We report calculated change in volume per atom and distance to the site's neighbours for 12 point defects in crystals that contain silicon. Calculations used PET-MAD-S 1.6 in UPET 0.3.1.

```json
[
  {"crystal": "HfPtSi2", "crystal structure": "Pmn2_1", "defect": "As-doped, cell of 32 atoms", "change in volume (%)": 2.788, "mean distance to neighbours (Å)": 2.87},
  {"crystal": "Ti4Si7Ge", "crystal structure": "C2", "defect": "14.3% Al", "change in volume (%)": 2.330, "mean distance to neighbours (Å)": 2.86},
  {"crystal": "SiSn", "crystal structure": "P-6m2", "defect": "5.56% Pb", "change in volume (%)": 0.575, "mean distance to neighbours (Å)": 2.74},
  {"crystal": "PtSi", "crystal structure": "Pnma", "defect": "12.5% Ag", "change in volume (%)": 1.198, "mean distance to neighbours (Å)": 2.72},
  {"crystal": "Si", "crystal structure": "diamond", "defect": "Sb-doped, cell of 32 atoms", "change in volume (%)": 1.667, "mean distance to neighbours (Å)": 2.57},
  {"crystal": "WSi2", "crystal structure": "I4/mmm", "defect": "20% V", "change in volume (%)": -1.394, "mean distance to neighbours (Å)": 2.56},
  {"crystal": "SiPbS3", "crystal structure": "R3c", "defect": "25% Bi", "change in volume (%)": 0.723, "mean distance to neighbours (Å)": 2.56},
  {"crystal": "Si3Sn", "crystal structure": "R3m", "defect": "14.3% As", "change in volume (%)": -1.856, "mean distance to neighbours (Å)": 2.43},
  {"crystal": "Si3Ge", "crystal structure": "C2/m", "defect": "25% P", "change in volume (%)": -1.722, "mean distance to neighbours (Å)": 2.37},
  {"crystal": "SiGe", "crystal structure": "R3m", "defect": "25% C", "change in volume (%)": -13.546, "mean distance to neighbours (Å)": 2.16},
  {"crystal": "Si4SnC5", "crystal structure": "I-4m2", "defect": "Sb-doped, cell of 50 atoms", "change in volume (%)": -0.094, "mean distance to neighbours (Å)": 2.10},
  {"crystal": "WSiC2", "crystal structure": "P3m1", "defect": "16.7% B", "change in volume (%)": -2.424, "mean distance to neighbours (Å)": 1.78}
]
```

Among the listed crystals, distance to the site's neighbours is largest for As-doped HfPtSi2 (2.87 Å) and smallest for WSiC2 with 16.7% B (1.78 Å). A larger distance to the site's neighbours is mostly accompanied by a larger change in volume per atom. Compared with Sb-doped Si4SnC5, Si3Sn with 14.3% As has a larger distance to the site's neighbours (2.43 Å against 2.10 Å), while its change in volume per atom is smaller (-1.856 % against -0.094 %).